Using VASP at the r2SCAN level, I obtained the maximum atomic spin moments for 7 crystals of space group P3m1 that contain antimony, as tabulated below. The geometries come from an earlier relaxation with PBEsol, not from the method used for the properties. Note on the mass column: these values follow from the formulas and were not computed.

| crystal | max. spin moment of an atom (μB) | mean atomic mass (u) |
|---|---|---|
| EuInCdSb2 | 6.545 | 124.54 |
| EuCd2SbP | 6.532 | 105.90 |
| Mn3Ni2PtSb3 | 3.978 | 93.62 |
| MnSnSbN | 3.464 | 77.35 |
| VMnSbAs | 3.269 | 75.64 |
| MnCrSbP | 2.966 | 64.92 |
| FeNiSbI | 2.286 | 90.80 |

I find the largest maximum atomic spin moment for EuInCdSb2 and the smallest for FeNiSbI, at 6.545 μB and 2.286 μB respectively. Crystals with a higher mean atomic mass tend to have a larger maximum atomic spin moment as well. An exception is found for FeNiSbI and VMnSbAs: the mean atomic mass of FeNiSbI is higher (90.80 u against 75.64 u), yet its maximum atomic spin moment is smaller (2.286 μB against 3.269 μB). Averaged over the 4 crystals that contain manganese, the maximum atomic spin moment is 3.419 μB. The remaining crystals average 5.121 μB.